Calculations with rev-vdW-DF2 in VASP supply the formation energy, mean nearest-neighbour distance and density of 6 crystals of space group P3m1, which the following table sets side by side. Unlike the other columns, the mean atomic mass needs no calculation beyond the formula itself.

| crystal | formation energy (eV/atom) | mean nearest-neighbour distance (Å) | mean atomic mass (u) | density (g/cm³) |
|---|---|---|---|---|
| VGe2SbS5 | -0.474 | 2.579 | 53.1 | 4.4 |
| Ga7InTe3Se5 | -0.427 | 2.540 | 86.3 | 5.2 |
| Ti2Sn2Se7S | -0.738 | 2.627 | 76.5 | 5.3 |
| Mo4Te3Se5 | -0.498 | 2.593 | 96.8 | 7.2 |
| NbSnPbC | 0.294 | 2.439 | 107.7 | 8.2 |
| Ta2W2Se7S | -0.720 | 2.554 | 109.5 | 8.7 |

Between VGe2SbS5, at 4.4 g/cm³, and Ta2W2Se7S, at 8.7 g/cm³, lie the densities of all the other crystals. Where the mean atomic mass is higher, the density tends to be higher too.

With a mean atomic mass of 86.3 u, Ga7InTe3Se5 outranks Ti2Sn2Se7S at 76.5 u. Its density, however, comes out lower: 5.2 g/cm³ for Ga7InTe3Se5 against 5.3 g/cm³ for Ti2Sn2Se7S. The heavier atoms of Ga7InTe3Se5 would by themselves raise its density, but they take up more room: 27.64 Å³ per atom against 23.76 Å³ in Ti2Sn2Se7S. Since density is mean atomic mass over volume per atom, the larger volume makes Ga7InTe3Se5 the less dense of the two.